Calculated quantities: density of states near the Fermi level and work function. Set: 6 films that contain scandium. Method: LDA. Program: Quantum ESPRESSO 7.5. Prior to these calculations, all structures were relaxed with PBE.

```
crystal           crystal structure                     film  DOS within 0.2 eV of the Fermi level (states/eV per atom)  work function (eV)
ScNbB2(100)                  Pmn2_1                    9.5 Å                                                       0.60                3.80
ScAg(110)                 CsCl type                   12.2 Å                                                       1.03                3.86
Sc2Al(11-20)                      –   7 Å, Sc at the surface                                                       1.38                3.99
YScP2(001)                        –   11 Å, Y at the surface                                                       0.14                4.17
Sc4Zr2Al3(11-20)                  –   7 Å, Zr at the surface                                                       1.51                4.24
ScP(001)                          –  11 Å, Sc at the surface                                                       0.14                4.64
```

The largest value of work function is found for ScP(001), the smallest for ScNbB2(100). The two values are 4.64 eV and 3.80 eV. In this set of crystals, density of states near the Fermi level shows no clear dependence on work function.